## Films with (110) faces: calculated maximum atomic spin moment, work function and surface energy

For 9 films with (110) faces, the maximum atomic spin moment, work function and surface energy were calculated with PBEsol using the unnamed plane-wave code, and the values are given below.

| crystal | crystal structure | film | max. spin moment of an atom (μB) | work function (eV) | surface energy (J/m²) |
|---|---|---|---|---|---|
| FeRu2Pb(110) | Heusler | 8.8 Å | 2.9 | 4.488 | 1.61 |
| NiPd(110) | P4/mmm | 5.7 Å | 0.9 | 5.042 | 2.12 |
| EuB6(110) | Pm-3m | 5.8 Å | 6.6 | 4.984 | 3.10 |
| TiAu(110) | Pmma | 4.9 Å | 0.7 | 4.705 | 1.67 |
| VO2(110) | P4_2/mnm | 6.4 Å | 0.8 | 5.255 | 0.36 |
| TiMnRhGe(110) | F-43m | 6.3 Å | 2.9 | 4.516 | 2.14 |
| FeCoB(110) | Fmmm | 3.5 Å | 2.3 | 4.511 | 2.98 |
| NiMoO4(110) | Cmcm | 9.4 Å | 1.6 | 4.522 | 2.13 |
| MnCo3(110) | P4/mmm | 7.9 Å | 3.4 | 4.926 | 2.58 |

Where the surface energy is higher, the maximum atomic spin moment is mostly larger too. This tendency is not followed by NiMoO4(110) and FeRu2Pb(110). Although NiMoO4(110) has the higher surface energy (2.13 J/m², compared with 1.61 J/m² for FeRu2Pb(110)), its maximum atomic spin moment of 1.6 μB is smaller than the 2.9 μB of FeRu2Pb(110). For EuB6(110) a surface energy of 3.10 J/m² was obtained, the highest in the set, and for VO2(110) one of 0.36 J/m², the lowest.